## Band gaps computed for crystals that contain lead

The band gaps given below for 11 crystals that contain lead come from calculations with HSE06 in the unnamed code. The geometries used here come from earlier relaxations with r2SCAN. Unlike the other columns, the mean atomic mass comes straight from the chemical formula and was not calculated.

| crystal | structure | band gap (eV) | mean atomic mass (u) |
|---|---|---|---|
| HgPbTe2 | P-4m2 | 0.44 | 165.7 |
| In3Ru2Pb | Pmmm | 0.00 | 125.6 |
| Ge5Pb3 | R3m | 0.00 | 123.1 |
| Cs3RbPb4Br12 | Pm | 3.70 | 113.6 |
| PbS2 | I4/mcm | 0.51 | 90.4 |
| ZrHf2Pb3O9 | Cmmm | 3.50 | 80.9 |
| MnPbPF | P4/nmm | 0.00 | 78.0 |
| HfTiPb2O6 | Amm2 | 3.84 | 73.7 |
| ZrRu2Pb3O9 | Cmmm | 0.00 | 70.6 |
| ZrRuPb2O6 | Fm-3m | 0.00 | 70.3 |
| SrSn2PbO6 | P4/mmm | 3.20 | 62.8 |

Within this table, the mean atomic mass and the band gap show no clear relation to each other.